Calculated maximum shift of a host atom and outward shift of the neighbours of point defects in crystals that contain aluminium

For 10 point defects in crystals that contain aluminium, the maximum shift of a host atom and outward shift of the neighbours were calculated with PET-OMat-S using UPET. The results are tabulated below.

| crystal | crystal structure | defect | max. shift of a host atom (Å) | mean outward shift of neighbours (Å) |
|---|---|---|---|---|
| Al2O3 | R3m | O vacancy (site 1 of 3), cell of 34 atoms | 0.12 | −0.122 |
| ScAl3In2N6 | P31m | In vacancy, cell of 35 atoms | 0.18 | 0.025 |
| AlGa2InP4 | R3m | P vacancy (next to 3 Al and 1 Ga), cell of 31 atoms | 0.34 | −0.068 |
| Al2GaN3 | Cmc2_1 | Ga-on-N antisite (next to 1 Al and 3 Ga), cell of 24 atoms | 0.43 | 0.289 |
| Sc2AlN3 | P2/m | Sc vacancy (site 3 of 3), cell of 23 atoms | 0.14 | 0.067 |
| Al5Mo | P6_322 | Al-on-Mo antisite, cell of 48 atoms | 0.09 | 0.049 |
| AlGaO3 | Cm | Al vacancy (6-fold site), cell of 29 atoms | 0.41 | 0.252 |
| Al2GaBN4 | Fmm2 | B-on-Ga antisite, cell of 32 atoms | 0.46 | −0.279 |
| Al7As5P2 | R3m | Al vacancy (site 4 of 7), cell of 55 atoms | 0.16 | −0.077 |
| AlBAs2 | R3m | As-on-Al antisite, cell of 28 atoms | 0.18 | 0.103 |

The outward shift of the neighbours was largest for the Ga-on-N antisite in Al2GaN3, with 0.289 Å, and smallest for the B-on-Ga antisite in Al2GaBN4, with −0.279 Å. In this set, the outward shift of the neighbours did not follow the maximum shift of a host atom in any clear way.